For 10 point defects in crystals that contain tin, the change in volume per atom and density of states near the Fermi level were calculated with r2SCAN, using the unnamed code, and are collected in the table below.

| crystal | crystal structure | defect | change in volume (%) | DOS within 0.4 eV of the Fermi level (states/eV per atom) |
|---|---|---|---|---|
| Ni3Cu3Sn2 | Pmm2 | Pt-doped, cell of 32 atoms | 1.0 | 0.50 |
| Sn | diamond | 12.5% Fe | -5.7 | 0.43 |
| Ni3Sn3Bi | Cm | 6.67% Cu | 0.6 | 0.42 |
| HfGe2Sn | R3m | 25% As | -0.4 | 0.35 |
| SnP | rock salt | Al-doped, cell of 32 atoms | -1.5 | 0.30 |
| Pd9Sn2Bi | P4/mmm | 12.5% Cd | -0.2 | 0.28 |
| Cu3Sn | P6_3/mmc | Mn-doped, cell of 24 atoms | 1.2 | 0.28 |
| CuSn | NiAs type | 6.25% In | -0.1 | 0.28 |
| Si2Sn | C2/m | 8.33% As | -0.8 | 0.14 |
| Sn4Te2SeS5 | Cm | 16.7% I | 0.3 | 0.12 |

The density of states near the Fermi level ranges from 0.12 states/eV per atom for Sn4Te2SeS5 with 16.7% I to 0.50 states/eV per atom for Pt-doped Ni3Cu3Sn2. Sorting the crystals by density of states near the Fermi level leaves the change in volume per atom without any clear order, so the two appear unrelated in this set.